Calculated density, minimum optical phonon frequency, volume per atom and maximum zone-centre phonon frequency without LO shift of crystals that contain sulfur

All density, minimum optical phonon frequency, volume per atom and maximum zone-centre phonon frequency without LO shift values for the 13 crystals that contain sulfur below were calculated in UPET at the PET-OMat-S level.

| crystal | structure | density (g/cm³) | min. optical phonon at Γ (cm⁻¹) | volume per atom (Å³) | max. phonon at Γ, no LO shift (cm⁻¹) |
|---|---|---|---|---|---|
| Cd3HgTe3S | P3m1 | 5.849 | 21.36 | 33.810 | 249 |
| Cd2TeS | R3m | 5.141 | 28.81 | 31.044 | 240 |
| Mg4Te2SeS | P-42m | 3.270 | 56.49 | 29.421 | 294 |
| Pb2SeS | C2/m | 7.647 | 19.53 | 28.526 | 193 |
| Pb7Se3S4 | R-3m | 7.608 | 20.67 | 28.305 | 215 |
| Cd4Hg2Se3S3 | P3m1 | 5.790 | 18.53 | 28.296 | 262 |
| Sm2TeS2 | P-3m1 | 5.795 | 68.81 | 28.222 | 266 |
| BaCa2S3 | P-3m1 | 3.269 | 83.21 | 26.554 | 290 |
| La2SnPbS6 | P2_1/c | 5.130 | −41.25 | 25.766 | 272 |
| BeBi3PS4 | P-43m | 5.897 | −153.44 | 24.880 | 598 |
| Mg2Zn2SeS3 | P3m1 | 3.267 | 44.14 | 22.521 | 385 |
| MgZn3SeS3 | P3m1 | 3.767 | 44.34 | 21.797 | 351 |
| Mg2NbAlS6 | R3 | 2.925 | 101.86 | 20.489 | 384 |

At one end of the range stands Mg2NbAlS6, whose minimum optical phonon frequency of 101.86 cm⁻¹ is the highest in the table, and at the other end BeBi3PS4, with −153.44 cm⁻¹. There is a general tendency for the minimum optical phonon frequency to be lower in crystals whose density is higher. Cd3HgTe3S and La2SnPbS6 go against this: Cd3HgTe3S has the higher density of the two (5.849 g/cm³ against 5.130 g/cm³), yet its minimum optical phonon frequency is higher (21.36 cm⁻¹ against −41.25 cm⁻¹). A further exception concerns Sm2TeS2 and Mg2Zn2SeS3: Sm2TeS2 has the higher density of the two, 5.795 g/cm³ against 3.267 g/cm³, yet its minimum optical phonon frequency is higher than that of Mg2Zn2SeS3, with 68.81 cm⁻¹ compared with 44.14 cm⁻¹. Although the density of Cd3HgTe3S (5.849 g/cm³) is almost equal to that of BeBi3PS4 (5.897 g/cm³), their minimum optical phonon frequencies differ markedly, at 21.36 cm⁻¹ and −153.44 cm⁻¹.

In the phonon table, negative frequencies stand for imaginary modes, and their presence means that the structure is not stable in the form given here.